## Computed ionisation energy and surface energy for films with (10-10) faces

Using CP2K, I obtained the ionisation energy and surface energy of 7 films with (10-10) faces at the PBE level. These calculated values are listed in the table.

| crystal | crystal structure | film | ionisation energy (eV) | surface energy (J/m²) |
|---|---|---|---|---|
| ScAl2Ga3N6(10-10) | P31m | 9.8 Å | 5.9 | 1.86 |
| HgSe(10-10) | P3_221 | 12.4 Å | 5.6 | 0.16 |
| CuCl(10-10) | wurtzite | 9.9 Å | 5.5 | -0.15 |
| GaIn5P6(10-10) | P31m | 12.5 Å | 5.3 | 0.54 |
| PtTe2(10-10) | CdI2 type | 3.5 Å | 4.8 | 0.29 |
| Pb6SeS5(10-10) | P-3m1 | 11.1 Å | 4.8 | 0.40 |
| MgS(10-10) | P6_3mc | 3.5 Å | 4.6 | 0.77 |

Of the crystals in the table, ScAl2Ga3N6(10-10) has the highest surface energy, 1.86 J/m², and CuCl(10-10) has the lowest, -0.15 J/m². I see no systematic connection between the surface energy and the ionisation energy in these data.